For 8 crystals that contain manganese, the maximum atomic spin moment, formation energy and degree of spin polarisation near the Fermi level given in the table were obtained from r2SCAN calculations performed with VASP.

| crystal | max. spin moment of an atom (μB) | formation energy (eV/atom) | degree of spin polarisation (%) |
|---|---|---|---|
| Ba2MnCu2Se2O2 (I4/mmm) | 4.42 | -1.69 | 27 |
| MnPtSn (P4_2/mmc) | 4.24 | -0.51 | 5 |
| MnNiPdPt (P2/m) | 4.03 | -0.29 | 44 |
| Mn3Pb (Cu3Au type) | 3.94 | 0.17 | 70 |
| Mn3Sn (Cu3Au type) | 3.74 | 0.00 | 65 |
| CaMnPF (P4/nmm) | 3.39 | -2.10 | 22 |
| MnPbPF (P4/nmm) | 3.28 | -1.08 | 13 |
| Mn3AlC (Pm-3m) | 3.24 | -0.21 | 37 |

A higher degree of spin polarisation near the Fermi level is mostly found in crystals whose formation energy is also higher. Not all pairs follow the trend. For MnPtSn, the formation energy is higher than for Ba2MnCu2Se2O2 (-0.51 eV/atom against -1.69 eV/atom), while the degree of spin polarisation near the Fermi level of MnPtSn (5 %) is lower than that of Ba2MnCu2Se2O2 (27 %). The highest formation energy in the table is found for Mn3Pb, at 0.17 eV/atom, and the lowest for CaMnPF, at -2.10 eV/atom. It should be kept in mind that calculations of this kind leave open whether every one of these crystals can be made, as some exist only on paper.